Mean nearest-neighbour distance, formation energy and density of states near the Fermi level of crystals that contain niobium

The values in this table were calculated, not taken from elsewhere: mean nearest-neighbour distance, formation energy and density of states near the Fermi level for 12 crystals that contain niobium, from PBE runs in SIESTA.

```
crystal,structure,mean nearest-neighbour distance (Å),formation energy (eV/atom),DOS within 0.2 eV of the Fermi level (states/eV per atom)
NbCo2,cubic Laves,2.51,-0.14,1.6
NbRu,Cmmm,2.68,-0.07,1.3
Nb3AlCuMo3,R3,2.58,-0.03,1.1
NbIr,P4/mmm,2.81,-0.55,0.8
TiNbRu2,P4/mmm,2.69,-0.49,0.8
ScNbGa2,P4/mmm,2.89,-0.39,0.7
TiNbO4,I-4m2,2.01,-2.90,0.6
HfNbNi6,P-6m2,2.53,-0.40,0.6
TaNbS5,Pm,2.39,-0.75,0.6
Nb3V2CN4,Immm,2.13,-1.07,0.5
Zr2Nb3CN4,Immm,2.23,-1.34,0.4
HfTiNbN3,I4mm,2.15,-1.69,0.4
```

There was a general tendency for a higher formation energy to go with a higher density of states near the Fermi level. Nb3AlCuMo3 and NbCo2 did not fit this. The formation energy of Nb3AlCuMo3 was higher (-0.03 eV/atom against -0.14 eV/atom), but its density of states near the Fermi level was lower, 1.1 states/eV per atom against 1.6 states/eV per atom. The 3 crystals that contain nitrogen had a mean density of states near the Fermi level of 0.4 states/eV per atom, against 0.9 states/eV per atom for the rest.